**Calculated mean nearest-neighbour distance and minimum direct gap of sheets that contain indium**

We collect here the mean nearest-neighbour distance and minimum direct gap of 8 sheets that contain indium. PBEsol+D3 calculations in SIESTA provide every value.

| crystal | form | mean nearest-neighbour distance (Å) | minimum direct gap (eV) |
|---|---|---|---|
| InSe | 3 layers | 2.653 | 0.90 |
| GaInTe2 | turned 180°, Te over In | 2.680 | 0.96 |
| In2TeSe | single layer | 2.737 | 1.25 |
| In3Se2S | 2 layers | 2.592 | 1.25 |
| GaInSe2 | single layer | 2.565 | 1.76 |
| InS | 3 layers | 2.560 | 1.76 |
| In4Se3S | single layer | 2.607 | 1.92 |
| GaInS2 | single layer | 2.439 | 2.34 |

The mean nearest-neighbour distance ranges from 2.439 Å for GaInS2 to 2.737 Å for In2TeSe. A larger minimum direct gap usually goes with a smaller mean nearest-neighbour distance, although the trend is not strict. One exception involves In2TeSe and InSe. Although In2TeSe has the larger minimum direct gap, with 1.25 eV against 0.90 eV, its mean nearest-neighbour distance of 2.737 Å is larger than that of InSe, 2.653 Å.